PBEsol calculations in GPAW gave the degree of spin polarisation near the Fermi level, density of states near the Fermi level, maximum atomic spin moment and formation energy listed here for 15 crystals of four elements.

\begin{tabular}{lrrrr}
\hline
crystal & degree of spin polarisation (\%) & DOS within 0.2 eV of the Fermi level (states/eV per atom) & max. spin moment of an atom (μB) & formation energy (eV/atom) \\
\hline
La2CdMoO6 (R-3) & 100.0 & 0.392 & 1.4 & -2.486 \\
Ba2VSiS6 (P-3m1) & 97.3 & 0.375 & 1.0 & -1.329 \\
Co4AgPdSn2 (R3m) & 70.5 & 1.313 & 1.6 & 0.160 \\
MnFe2NiB4 (Pm) & 45.4 & 0.461 & 1.4 & -0.429 \\
Ba2CeMoS6 (P4/mmm) & 33.7 & 0.425 & 0.9 & -1.439 \\
MnFe2PdPt2 (P4/mmm) & 31.1 & 0.726 & 3.4 & -0.135 \\
HfMnSi2Pb2 (C2/m) & 30.3 & 0.622 & 3.5 & 0.190 \\
CaMn2AsP (I4mm) & 27.6 & 0.600 & 1.5 & -0.683 \\
SrCaMn2O5 (Pmmm) & 26.8 & 0.131 & 3.1 & -2.236 \\
Ba2MnCoO6 (P4/mmm) & 25.1 & 0.565 & 2.4 & -1.939 \\
SrCaRu2O6 (Imm2) & 18.5 & 0.558 & 1.2 & -1.868 \\
Sr2CuSbO6 (Fm-3m) & 11.2 & 0.324 & 0.1 & -1.867 \\
RuPbSO3 (Amm2) & 8.1 & 0.707 & 0.7 & -0.678 \\
ZnCr4SnC2 (P-6m2) & 3.7 & 0.933 & 0.6 & -0.011 \\
VNi2PtSi4 (Pm) & 2.1 & 0.545 & 0.5 & -0.360 \\
\hline
\end{tabular}

In most pairs of crystals, the one with the higher formation energy also had the higher density of states near the Fermi level. The comparison of Ba2VSiS6 with Ba2MnCoO6 ran the other way. With -1.329 eV/atom against -1.939 eV/atom, Ba2VSiS6 had the higher formation energy, yet its density of states near the Fermi level of 0.375 states/eV per atom was lower than the 0.565 states/eV per atom of Ba2MnCoO6. Likewise, VNi2PtSi4 had a higher formation energy than CaMn2AsP (-0.360 eV/atom against -0.683 eV/atom), while the density of states near the Fermi level of VNi2PtSi4 (0.545 states/eV per atom) was lower than that of CaMn2AsP (0.600 states/eV per atom). The density of states near the Fermi level ranged from 0.131 states/eV per atom for SrCaMn2O5 to 1.313 states/eV per atom for Co4AgPdSn2.